Mean nearest-neighbour distance, elastic constant C33, Debye temperature and minimum optical phonon frequency for a set of crystals that contain nickel

For 12 crystals that contain nickel, the mean nearest-neighbour distance, elastic constant C33, Debye temperature and minimum optical phonon frequency given here were calculated with PET-OMat-S, using UPET 0.3.1.

```
crystal   structure  mean nearest-neighbour distance (Å)  C33 (GPa)  elastic Debye temperature (K)  min. optical phonon at Γ (cm⁻¹)
CoNiCu         I4mm                                 2.46        229                            436                            157.8
FeCo2Ni        R-3m                                 2.49        267                            377                             82.8
NbNiCu2       F-43m                                 2.58        173                            246                            151.1
ThAl8Ni4     I4/mmm                                 2.61        237                            493                             84.9
Ti4NiP       P4/mcc                                 2.53        239                            439                            137.6
MnNi2Cu2     I4/mmm                                 2.50        203                            390                            121.6
NiS       NiAs type                                 2.37        177                            251                            100.0
NiAgIr2      P4/mmm                                 2.69        252                            308                             94.5
Al2NiCu         R3m                                 2.49        250                            402                             91.4
Mn2FeNi      P4/mmm                                 2.48        182                            538                            162.4
Mn2FeNi        P4mm                                 2.50        189                            445                            145.5
FeNiSi4      P4/mmm                                 2.32        177                            424                            145.7
```

FeCo2Ni shows the highest elastic constant C33 in the table (267 GPa), while the lowest belongs to NbNiCu2 (173 GPa). Where the minimum optical phonon frequency is higher, the elastic constant C33 is mostly lower. For CoNiCu (minimum optical phonon frequency 157.8 cm⁻¹, elastic constant C33 229 GPa) and NiS (minimum optical phonon frequency 100.0 cm⁻¹, elastic constant C33 177 GPa), the tendency fails: the higher minimum optical phonon frequency belongs to CoNiCu, yet its elastic constant C33 is higher. Among the 3 crystals that contain manganese, the elastic constant C33 averages 191 GPa, while the others average 222 GPa.